This entry collects the ionisation energy, electron affinity and mean nearest-neighbour distance of 8 films with (0001) faces that contain nitrogen. All values come from PBE calculations run in Quantum ESPRESSO 7.5.

| crystal | crystal structure | film | ionisation energy (eV) | electron affinity (eV) | mean nearest-neighbour distance (Å) |
|---|---|---|---|---|---|
| Sn3N4(0001) | P6_3/m | 6.9 Å | 5.81 | 5.5 | 2.016 |
| ScAl2N3(0001) | P-3m1 | 12.7 Å | 4.07 | 1.4 | 2.006 |
| AlN(0001) | P6_3/mmc | 10.5 Å | 5.33 | 2.1 | 1.915 |
| Ge3N4(0001) | P6_3/m | 7.8 Å | 5.93 | 5.2 | 1.813 |
| Si15Sb2N18(0001) | – | 7 Å, Sb at the surface | 5.21 | 3.7 | 1.805 |
| Si15As2N18(0001) | – | 7 Å, As at the surface | 5.33 | 4.2 | 1.800 |
| Si15P2N18(0001) | – | 7 Å, P at the surface | 5.79 | 4.3 | 1.719 |
| Si3N4(0001) | – | 7 Å, N at the surface | 5.76 | 3.9 | 1.688 |

The ionisation energy and the electron affinity move largely in step, and a larger electron affinity is found mostly among the crystals whose ionisation energy is higher. Not every pair follows it, however. For AlN(0001) the ionisation energy is 5.33 eV and for Si15Sb2N18(0001) it is 5.21 eV, so AlN(0001) has the higher ionisation energy, but its electron affinity of 2.1 eV is smaller than the 3.7 eV found for Si15Sb2N18(0001). The electron affinity ranges from 1.4 eV for ScAl2N3(0001) to 5.5 eV for Sn3N4(0001).